For 14 gallium-doped crystals, the table gives the distance to the site's neighbours, substitution energy and density of states near the Fermi level as calculated in the unnamed plane-wave code at the PBEsol level.

| crystal | crystal structure | defect | mean distance to neighbours (Å) | substitution energy (eV) | DOS within 0.4 eV of the Fermi level (states/eV per atom) |
|---|---|---|---|---|---|
| Zr5Si3 | P6_3/mcm | Ga-doped, cell of 32 atoms | 2.93 | 0.808 | 0.52 |
| Al2NiPt | I4/mmm | Ga-doped, cell of 32 atoms | 2.79 | 2.390 | 0.35 |
| Ti2Si3Ge | P2 | Ga-doped, cell of 36 atoms | 2.69 | 0.299 | 0.38 |
| WSiGe | Cm | Ga-doped, cell of 36 atoms | 2.69 | 0.369 | 0.22 |
| PdPtSiGe | P2_1/m | Ga-doped, cell of 32 atoms | 2.66 | −0.538 | 0.26 |
| Co3PdSi4 | R3 | Ga-doped, cell of 32 atoms | 2.64 | 3.261 | 0.39 |
| Fe4CoNi2Pt | P4/mmm | Ga-doped, cell of 32 atoms | 2.61 | −0.574 | 0.90 |
| NiIr2RuSi8 | Cmmm | Ga-doped, cell of 24 atoms | 2.58 | 2.301 | 0.29 |
| Co | hcp | Ga-doped, cell of 36 atoms | 2.49 | −0.530 | 1.00 |
| MnCo2Si | Heusler | Ga-doped, cell of 32 atoms | 2.46 | 0.761 | 0.39 |
| NaPt3B | P6/mmm | Ga-doped, cell of 30 atoms | 2.39 | 0.163 | 0.26 |
| HfCoNiSi2 | I-4m2 | Ga-doped, cell of 25 atoms | 2.32 | 1.102 | 0.66 |
| WN | wurtzite | Ga-doped, cell of 36 atoms | 2.06 | 1.303 | 0.59 |
| ZrB2 | P6/mmm | Ga-doped, cell of 24 atoms | 2.00 | 2.724 | 0.11 |

Knowing the substitution energy of a crystal in this table tells little about its density of states near the Fermi level.

Only neutral defects are considered. Their energies assume that atoms are exchanged with the pure elements.